# Table of density and volume per atom for crystals of two elements

The table below gives the density and volume per atom of 10 crystals of two elements, as calculated with B3LYP in VASP. No calculation was needed for the mean atomic mass, since it follows from the formula.

| crystal | density (g/cm³) | mean atomic mass (u) | volume per atom (Å³) |
|---|---|---|---|
| PbTe (rock salt) | 7.5 | 167.4 | 37.0 |
| KCl (rock salt) | 1.9 | 37.3 | 32.8 |
| TlCl (CsCl type) | 6.3 | 119.9 | 31.5 |
| PbS (rock salt) | 7.1 | 119.6 | 28.1 |
| NaCl (rock salt) | 2.1 | 29.2 | 23.0 |
| CdS (rock salt) | 5.6 | 72.2 | 21.5 |
| ZnS (zinc blende) | 3.9 | 48.7 | 20.8 |
| LiCl (rock salt) | 2.0 | 21.2 | 17.3 |
| AlN (rock salt) | 4.1 | 20.5 | 8.3 |
| BN (zinc blende) | 3.5 | 12.4 | 5.9 |

- Where the mean atomic mass is higher, the volume per atom is mostly larger too.
- This does not hold for PbS and KCl. The mean atomic mass of PbS is higher (119.6 u against 37.3 u), but its volume per atom is smaller, at 28.1 Å³ against 32.8 Å³.
- Likewise, ZnS does not follow the tendency when set beside NaCl. At 48.7 u, its mean atomic mass is higher than the 29.2 u of NaCl, while its volume per atom (20.8 Å³) is smaller than that of NaCl (23.0 Å³).